For 13 crystals that contain nickel, we calculated the c-axis product of resistivity and mean free path and net spin moment per atom with PBEsol, using VASP. The results are collected in the table. The mean atomic mass in the table is not a result of the calculations. It follows directly from the chemical formula.

\begin{tabular}{lrrrr}
\hline
crystal & structure & mean atomic mass (u) & c-axis product of resistivity and mean free path (×10⁻¹⁶ Ω m²) & net moment per atom (μB) \\
\hline
NiPt & P-3m1 & 127 & 5.584 & 0.51 \\
Ni2AuPd & I-4m2 & 105 & 6.937 & 0.35 \\
Ni2PdPt & I-4m2 & 105 & 7.472 & 0.53 \\
CoNiRu2 & P-6m2 & 80 & 9.486 & 0.19 \\
Ni2CuRu & R3m & 71 & 11.958 & 0.12 \\
Al3CoNiIr & P4mm & 65 & 14.549 & 0.09 \\
NiCu & P4/nmm & 61 & 9.175 & 0.16 \\
FeNi2Cu & R3m & 59 & 11.243 & 0.83 \\
FeCo2Ni & P4/mmm & 58 & 6.341 & 1.58 \\
FeNi3 & P4/mmm & 58 & 8.901 & 1.08 \\
Fe2CoNi & I-4m2 & 57 & 7.993 & 1.81 \\
TiNi2Cu & R3m & 57 & 13.169 & 0.13 \\
TiAlNiCu & P4mm & 49 & 16.178 & 0.08 \\
\hline
\end{tabular}

With 16.178 ×10⁻¹⁶ Ω m², the c-axis product of resistivity and mean free path of TiAlNiCu is the largest in this table. The c-axis product of resistivity and mean free path of NiPt, 5.584 ×10⁻¹⁶ Ω m², is the smallest. On the whole, the net spin moment per atom falls as the c-axis product of resistivity and mean free path rises: where the c-axis product of resistivity and mean free path is larger, the net spin moment per atom is mostly smaller. Not every pair fits. Take Fe2CoNi (c-axis product of resistivity and mean free path 7.993 ×10⁻¹⁶ Ω m², net spin moment per atom 1.81 μB) and NiPt (c-axis product of resistivity and mean free path 5.584 ×10⁻¹⁶ Ω m², net spin moment per atom 0.51 μB): Fe2CoNi has the larger c-axis product of resistivity and mean free path, yet its net spin moment per atom is larger.